Calculated effective electron mass, maximum atomic spin moment and band gap for crystals of space group Cmcm

The table lists the effective electron mass, maximum atomic spin moment and band gap of 9 crystals of space group Cmcm, calculated with r2SCAN in VASP.

```
crystal  electron mass (mₑ)  max. spin moment of an atom (μB)  band gap (eV)
VMnCuO4               3.457                             4.437            1.0
MgVO3                 2.337                             1.025            1.8
VCrO4                 2.041                             2.817            1.4
MnSO4                 1.655                             4.599            2.7
TaFeO4                1.588                             4.157            0.9
VCdO3                 0.882                             1.021            1.1
NbCrO4                0.841                             2.844            2.0
CrAsO4                0.661                             2.854            1.4
MnSeO4                0.476                             4.556            1.1
```

No clear link between the maximum atomic spin moment and the effective electron mass appears in these data. The maximum atomic spin moment barely differs between VCrO4 (2.817 μB) and NbCrO4 (2.844 μB), while the effective electron mass does: 2.041 mₑ against 0.841 mₑ.